For 11 crystals that contain oxygen, the table gives the maximum zone-centre phonon frequency without LO shift, Young's modulus and density as we calculate them with PET-OMat-S, using UPET 0.3.1. The mean atomic mass does not come from the calculations: it follows from the formula.

```
crystal       structure  mean atomic mass (u)  max. phonon at Γ, no LO shift (cm⁻¹)  Young's modulus (GPa)  density (g/cm³)
NbTeO              Cmmm                    79                                 480.4                  132.9              6.8
CdCo3O4           P-4m2                    44                                 496.3                   72.6              5.5
Ba2VSbO6         P4/mmm                    54                                 580.0                  222.9              6.4
TiAlO3              R3c                    25                                 642.4                  229.1              4.2
TaVO4              Pmmm                    49                                 740.2                  209.0              7.1
ZrTi2NbO8          C222                    34                                 772.7                  104.9              4.3
Al2MoO6           P-31m                    27                                 792.9                  386.9              4.8
TaV3O8             Pmmm                    38                                 832.1                  247.7              5.8
Ca4Sc2Mn2O11     P4/mmm                    28                                 879.2                  175.3              3.8
ReMoO6           P6/mmm                    47                                 893.5                  258.0              5.2
BaSnP2O8          P-3m1                    37                                1136.7                   89.8              4.0
```

We find no clear link between maximum zone-centre phonon frequency without LO shift and Young's modulus here. Al2MoO6 has the highest Young's modulus in the table, 386.9 GPa, and CdCo3O4 has the lowest Young's modulus, 72.6 GPa.